For 9 crystals that contain oxygen, we calculated the band gap, density and volume per atom. The calculations used PBE+U+D3(BJ)-ATM and were carried out in the unnamed code.

| crystal | structure | band gap (eV) | density (g/cm³) | volume per atom (Å³) |
|---|---|---|---|---|
| Hf2SiSnO8 | I-4m2 | 3.5 | 7.21 | 12.117 |
| ZrSiO4 | P4/nbm | 3.4 | 5.17 | 9.807 |
| Ti2SiSnO8 | I-4m2 | 2.5 | 4.67 | 10.981 |
| ScAlCu2O4 | P-3m1 | 2.4 | 4.76 | 11.477 |
| V2O5 | Pmmn | 2.4 | 3.29 | 13.126 |
| Ce3ZrO8 | P4/mmm | 2.3 | 6.90 | 12.822 |
| ScInCu2O4 | P-3m1 | 1.3 | 5.43 | 13.407 |
| ZnSn3O4 | I4mm | 1.3 | 5.85 | 17.240 |
| BaSc2SnO6 | R32 | 1.3 | 5.43 | 13.521 |

Among the crystals, 3 contain silicon. Their mean band gap is 3.1 eV, compared with 1.8 eV for the others. The band gap and the volume per atom mostly pull in opposite directions. A larger band gap usually comes with a smaller volume per atom. The tendency does not hold for Hf2SiSnO8 and Ti2SiSnO8. Of the two, Hf2SiSnO8 has the larger band gap, at 3.5 eV compared with 2.5 eV. But its volume per atom of 12.117 Å³ is larger than the 10.981 Å³ of Ti2SiSnO8.